The 14 crystals that contain iron in the following table were each treated with r2SCAN in GPAW, and the table shows the calculated net spin moment per atom, density of states near the Fermi level, degree of spin polarisation near the Fermi level and Fermi velocity. Each crystal structure was first relaxed with PBE, and the calculations were then performed on the relaxed structures.

<table>
<tr><th>crystal</th><th>net moment per atom (μB)</th><th>DOS within 0.2 eV of the Fermi level (states/eV per atom)</th><th>degree of spin polarisation (%)</th><th>mean Fermi velocity (×10⁵ m/s)</th></tr>
<tr><td>TiFeP (half-Heusler)</td><td>0.33</td><td>0.43</td><td>87.25</td><td>3.638</td></tr>
<tr><td>FeSe (wurtzite)</td><td>1.98</td><td>0.90</td><td>86.02</td><td>2.232</td></tr>
<tr><td>Fe3Pd (P-6m2)</td><td>2.24</td><td>1.04</td><td>73.35</td><td>2.661</td></tr>
<tr><td>FePd (CsCl type)</td><td>1.82</td><td>1.11</td><td>72.34</td><td>3.485</td></tr>
<tr><td>Fe2CoNi (P4/mmm)</td><td>2.16</td><td>0.95</td><td>71.37</td><td>3.240</td></tr>
<tr><td>Fe3Pd (Cu3Au type)</td><td>2.30</td><td>0.96</td><td>70.05</td><td>3.118</td></tr>
<tr><td>AlFeAsN (P3m1)</td><td>1.08</td><td>0.48</td><td>54.71</td><td>4.109</td></tr>
<tr><td>FePt (P4/mmm)</td><td>1.77</td><td>0.60</td><td>53.70</td><td>5.571</td></tr>
<tr><td>AlFeNiPt (F-43m)</td><td>0.90</td><td>0.81</td><td>52.59</td><td>3.502</td></tr>
<tr><td>AlFeNi2 (P4/mmm)</td><td>0.98</td><td>0.62</td><td>48.97</td><td>3.749</td></tr>
<tr><td>Fe2CoPd (P4/mmm)</td><td>2.06</td><td>0.40</td><td>40.42</td><td>5.265</td></tr>
<tr><td>AlFeNiRu (F-43m)</td><td>1.14</td><td>0.52</td><td>37.71</td><td>3.154</td></tr>
<tr><td>FeN (rock salt)</td><td>1.69</td><td>0.71</td><td>32.77</td><td>5.133</td></tr>
<tr><td>FeCo (CsCl type)</td><td>2.41</td><td>0.32</td><td>19.29</td><td>6.999</td></tr>
</table>

At the top of the range for net spin moment per atom is FeCo, with 2.41 μB. At the bottom is TiFeP, with 0.33 μB. In this table there is no clear relation between the density of states near the Fermi level and the net spin moment per atom. Some of the crystals considered here are hypothetical, and calculations of this sort do not reveal which of them could be made.